## Point defects in crystals that contain indium: calculated outward shift of the neighbours and maximum shift of a host atom

We computed the outward shift of the neighbours and maximum shift of a host atom of 20 point defects in crystals that contain indium with PBEsol in VASP. The values are listed below.

```
crystal	crystal structure	defect	mean outward shift of neighbours (Å)	max. shift of a host atom (Å)
Al3In2P5	R3m	Al vacancy (site 1 of 3), cell of 29 atoms	-0.637	2.16
AlInAsP	P3m1	As vacancy (next to 3 Al and 1 In), cell of 35 atoms	-0.286	0.81
AlGaInSb3	Imm2	Al vacancy, +2% biaxial strain in the (100) plane, cell of 29 atoms	-0.342	0.36
Ga3InSb4	P-43m	Sb-on-Ga antisite, cell of 32 atoms	0.259	0.26
Ga2InN3	P3m1	Ga vacancy (site 2 of 2), cell of 23 atoms	0.239	0.24
AlIn5N6	P3m1	Al-on-In antisite (site 4 of 5), cell of 36 atoms	-0.210	0.23
InAlN2	R3m	Al-on-In antisite, cell of 28 atoms	-0.203	0.22
GaIn3P4	P-43m	Ga vacancy, cell of 31 atoms	-0.203	0.20
La3InN	Pm-3m	La vacancy, cell of 39 atoms	0.151	0.20
Y2Sc2InN5	R-3m	Sc vacancy, cell of 29 atoms	0.180	0.19
In3SbP2	P3m1	Sb-on-P antisite (site 2 of 2), cell of 24 atoms	0.170	0.18
AlGa2In3N6	P3m1	N vacancy (next to 4 In), cell of 35 atoms	-0.101	0.16
AlGaInP3	P3m1	In-on-Al antisite, cell of 24 atoms	0.123	0.16
GaInO3	R3c	In-on-Ga antisite, cell of 40 atoms	0.116	0.15
Al2Ga4InSb7	R3m	In-on-Ga antisite (site 4 of 4), cell of 42 atoms	0.128	0.15
Ga5InAs6	P31m	In-on-Ga antisite (site 2 of 2), cell of 36 atoms	0.133	0.15
Ga2In2As3P	Fmm2	Ga-on-In antisite, −1% biaxial strain in the (010) plane, cell of 32 atoms	-0.134	0.14
YScInN3	Imm2	Sc-on-In antisite, cell of 30 atoms	-0.069	0.11
ScInN2	P3m1	Sc-on-In antisite (site 1 of 3), cell of 36 atoms	-0.042	0.07
InSb	I-4m2	Sb-on-In antisite, cell of 32 atoms	0.014	0.04
```

Among the crystals in the table, the Sb-on-Ga antisite in Ga3InSb4 has the largest outward shift of the neighbours (0.259 Å) and the Al vacancy in Al3In2P5 has the smallest outward shift of the neighbours (-0.637 Å). We find no clear connection between the maximum shift of a host atom and the outward shift of the neighbours for these crystals.